## Calculated densities of states near the Fermi level for crystals of space group P3m1

I calculated the densities of states near the Fermi level of 12 crystals of space group P3m1 with LDA, using GPAW 26.7.0, and the values are collected in the table below. I should mention that the geometries were relaxed beforehand with rVV10. Unlike the other columns, the mean atomic mass needs no calculation. The formula determines it.

```json
[
  {"crystal": "GaGe2SbTe5", "mean atomic mass (u)": 108.30, "DOS within 0.2 eV of the Fermi level (states/eV per atom)": 0.340},
  {"crystal": "ZnSiGe2O5", "mean atomic mass (u)": 35.41, "DOS within 0.2 eV of the Fermi level (states/eV per atom)": 0.103},
  {"crystal": "Si3GeSnC3", "mean atomic mass (u)": 38.95, "DOS within 0.2 eV of the Fermi level (states/eV per atom)": 0.224},
  {"crystal": "HfSi3Ge2C2", "mean atomic mass (u)": 54.00, "DOS within 0.2 eV of the Fermi level (states/eV per atom)": 0.326},
  {"crystal": "WSnSe2S2", "mean atomic mass (u)": 87.44, "DOS within 0.2 eV of the Fermi level (states/eV per atom)": 0.263},
  {"crystal": "Si3Ge2Sn2C3", "mean atomic mass (u)": 50.30, "DOS within 0.2 eV of the Fermi level (states/eV per atom)": 0.154},
  {"crystal": "GePb4C3", "mean atomic mass (u)": 117.18, "DOS within 0.2 eV of the Fermi level (states/eV per atom)": 0.324},
  {"crystal": "TaSi3Ge2C2", "mean atomic mass (u)": 54.31, "DOS within 0.2 eV of the Fermi level (states/eV per atom)": 0.371},
  {"crystal": "Si3Ge2SnC2", "mean atomic mass (u)": 46.53, "DOS within 0.2 eV of the Fermi level (states/eV per atom)": 0.191},
  {"crystal": "ZrSi3Ge2C2", "mean atomic mass (u)": 43.10, "DOS within 0.2 eV of the Fermi level (states/eV per atom)": 0.325},
  {"crystal": "NbMoTeSe3", "mean atomic mass (u)": 92.23, "DOS within 0.2 eV of the Fermi level (states/eV per atom)": 0.584},
  {"crystal": "PtMoTe2S2", "mean atomic mass (u)": 101.73, "DOS within 0.2 eV of the Fermi level (states/eV per atom)": 0.586}
]
```

Where the mean atomic mass is higher, the density of states near the Fermi level is mostly higher as well. An exception I noticed is GePb4C3: its mean atomic mass of 117.18 u is above the 54.31 u of TaSi3Ge2C2, but its density of states near the Fermi level, 0.324 states/eV per atom, is lower than the 0.371 states/eV per atom I get for TaSi3Ge2C2. Among the 3 crystals that contain tellurium, the mean density of states near the Fermi level is 0.503 states/eV per atom, compared with 0.253 states/eV per atom for the remaining ones.